## Birefringence, Debye temperature and effective hole mass for a set of crystals of space group R3m

This table holds 14 crystals of space group R3m. The birefringence, Debye temperature and effective hole mass shown for each were calculated with PBEsol in VASP 6.6.1.

| crystal | birefringence, extraordinary less ordinary index | elastic Debye temperature (K) | hole mass (mₑ) |
|---|---|---|---|
| B5As2P3 | 0.0152 | 858 | 0.261 |
| MgZnS2 | -0.0390 | 340 | 0.455 |
| Be3CdSe3S | -0.0089 | 351 | 0.463 |
| Mg2SeS | -0.0050 | 285 | 0.566 |
| GaBN2 | 0.0517 | 818 | 0.582 |
| AlGaB2N4 | 0.0080 | 916 | 0.634 |
| B12SbP | 0.0182 | 1035 | 0.651 |
| ScAl2GaN4 | -0.0638 | 880 | 0.680 |
| ScAl2InN4 | -0.0027 | 766 | 0.692 |
| Al2O3 | -0.0368 | 876 | 0.766 |
| AlBN2 | -0.0138 | 1070 | 0.839 |
| ScZnAlO4 | -0.0073 | 415 | 1.062 |
| LiCSN | 0.3437 | 233 | 1.361 |
| AlInO3 | -0.0678 | 588 | 4.322 |

The birefringence and effective hole mass columns show no clear relation to each other. No crystal in the table has a birefringence above that of LiCSN (0.3437) or below that of AlInO3 (-0.0678).